## Table of ionisation energy and electron affinity for films that contain bismuth

All values in the table come from PBE calculations in SIESTA 5.4.2, and they cover the ionisation energy and electron affinity of 9 films that contain bismuth. For the geometries, I used structures relaxed with PBEsol.

| crystal | crystal structure | film | ionisation energy (eV) | electron affinity (eV) |
|---|---|---|---|---|
| Y2PdPtBi2(11-20) | R3m | 4.7 Å | 3.2 | 2.936 |
| Mg4GaBi(11-20) | R-3m | 4.7 Å | 3.3 | 3.039 |
| Lu2Pt2BiSb(11-20) | R3m | 9.2 Å | 3.5 | 3.366 |
| GaInBi2(11-20) | P3m1 | 9.2 Å | 4.1 | 3.553 |
| BiSb(11-20) | R3m | 11.1 Å | 4.2 | 4.098 |
| Tl5Bi3Sb2Te10(11-20) | – | 11 Å, Sb at the surface | 4.3 | 4.239 |
| Al2Ga4BiSbP4(11-20) | – | 8 Å, Bi at the surface | 4.6 | 3.752 |
| Li2NbBiO6(11-20) | R-3 | 10.4 Å | 7.0 | 6.123 |
| BiVO4(001) | I4_1/a | 5.8 Å | 7.0 | 4.405 |

Of all the crystals here, Li2NbBiO6(11-20) has the largest electron affinity (6.123 eV) and Y2PdPtBi2(11-20) the smallest (2.936 eV). There is a tendency for a larger electron affinity to come with a higher ionisation energy. BiSb(11-20) and Al2Ga4BiSbP4(11-20) go the other way. The electron affinity is 4.098 eV for BiSb(11-20) and 3.752 eV for Al2Ga4BiSbP4(11-20), so larger for BiSb(11-20), but the ionisation energy of BiSb(11-20) is lower, 4.2 eV against 4.6 eV.